Calculated values of density of states near the Fermi level and density for 17 crystals that contain nitrogen are collected in the table. The calculations used PBEsol in VASP.

```
crystal   structure  DOS within 0.2 eV of the Fermi level (states/eV per atom)  density (g/cm³)
Hf3N2          R-3c                                                       0.38           13.859
WMoN2        P4/mmm                                                       0.66           12.815
GaAuBrN         R3m                                                       0.38            8.600
V4WCN4         P3m1                                                       0.30            8.536
VMoN         I4_1md                                                       0.48            8.124
Mn2Co2N        Cmmm                                                       0.73            8.094
TiNb4N5        Immm                                                       0.36            7.923
Fe2Ni2N      P4/mmm                                                       0.99            7.915
TiMoN2         Pmm2                                                       0.08            7.423
ZrN       rock salt                                                       0.32            7.399
ZrTiMoN3       I4mm                                                       0.50            7.362
TiSn2N2O     I4/mmm                                                       0.34            6.874
VCr2N3        P-6m2                                                       0.64            6.821
In3SbN2       I-4m2                                                       0.31            6.602
SrFeNO2      P4/mmm                                                       0.44            5.732
Ti2NO          R-3m                                                       0.40            5.493
AlGaAsN      Pmc2_1                                                       0.07            4.812
```

The density is highest for Hf3N2 (13.859 g/cm³) and lowest for AlGaAsN (4.812 g/cm³). Here, knowing the density of states near the Fermi level of a crystal says little about its density. On average, the density is 6.033 g/cm³ for the 3 crystals that contain oxygen and 8.306 g/cm³ for the others.